# Calculated volume per atom, band gap and density of crystals of space group Cmc2_1

For 9 crystals of space group Cmc2_1, the table gives the volume per atom, band gap and density. These are calculated values, obtained with PBE in VASP.

```
crystal,volume per atom (Å³),band gap (eV),density (g/cm³)
MgZnCdS3,23.056,1.93,3.58
NaSi2N3,10.791,4.19,3.11
Zr3N2O3,14.568,2.80,4.98
Si5Sn,24.135,0.28,2.97
MgTi2O5,11.650,2.77,3.56
CsKTe3,43.535,0.44,4.23
Bi2SiO5,14.547,2.74,7.51
Ti2SN2,18.529,1.31,2.79
CsKSe3,36.297,0.78,3.74
```

The volume per atom mostly runs against the band gap. Crystals whose band gap is larger generally show a smaller volume per atom. The trend does not hold for MgZnCdS3 compared with Ti2SN2. Although MgZnCdS3 has the larger band gap, 1.93 eV against 1.31 eV, its volume per atom of 23.056 Å³ is larger than the 18.529 Å³ of Ti2SN2. At 43.535 Å³, CsKTe3 tops the table in volume per atom, while NaSi2N3 sits at the bottom with 10.791 Å³. A mean volume per atom of 13.588 Å³ is found for the 3 crystals that contain oxygen, against 26.057 Å³ for the remaining ones.